## Density of states near the Fermi level, change in volume per atom and distance to the site's neighbours across a set of point defects in crystals that contain gold

Here are 11 point defects in crystals that contain gold with their density of states near the Fermi level, change in volume per atom and distance to the site's neighbours. Every value comes from an r2SCAN calculation in VASP 6.6.1.

| crystal | crystal structure | defect | DOS within 0.4 eV of the Fermi level (states/eV per atom) | change in volume (%) | mean distance to neighbours (Å) |
|---|---|---|---|---|---|
| CuAu | P4/mmm | 25% Ag | 0.29 | -0.2 | 2.7447 |
| KIn6Au4 | P-6m2 | 16.7% Cd | 0.32 | -0.4 | 2.9080 |
| AuSn | NiAs type | 25% Pd | 0.44 | -5.0 | 2.7853 |
| Cu2AuSn | Amm2 | 12.5% Li | 0.27 | 0.1 | 2.7994 |
| Au5Sn | R32 | 5% Pd | 0.28 | -0.7 | 2.9320 |
| Ag3Au3Sn2 | P-6m2 | Bi-doped, cell of 24 atoms | 0.26 | 1.7 | 3.0857 |
| Ni4CuAuSn2 | R-3m | 25% Co | 0.70 | -0.4 | 2.8056 |
| AuPt3 | Cmmm | Zn-doped, cell of 32 atoms | 1.02 | -0.8 | 2.7687 |
| MgAuSb | I-4m2 | Te-doped, −2% biaxial strain in the (001) plane, cell of 24 atoms | 0.19 | 1.3 | 2.8980 |
| GaAu | Pnma | 12.5% Si | 0.25 | -0.4 | 2.7143 |
| LuInAu2 | Heusler | Al-doped, cell of 32 atoms | 0.35 | -0.9 | 2.7919 |

Looking at density of states near the Fermi level, the range runs from 0.19 states/eV per atom for Te-doped MgAuSb up to 1.02 states/eV per atom for Zn-doped AuPt3. A higher density of states near the Fermi level usually comes with a smaller change in volume per atom here, with some exceptions. The trend fails for CuAu with 25% Ag and GaAu with 12.5% Si. CuAu with 25% Ag leads in density of states near the Fermi level, 0.29 states/eV per atom to 0.25 states/eV per atom, and yet its change in volume per atom of -0.2 % is larger than the -0.4 % of GaAu with 12.5% Si. A further case that does not fit is KIn6Au4 with 16.7% Cd against Au5Sn with 5% Pd. Here KIn6Au4 with 16.7% Cd has the higher density of states near the Fermi level, 0.32 states/eV per atom to 0.28 states/eV per atom, but its change in volume per atom is larger, -0.4 % to -0.7 %.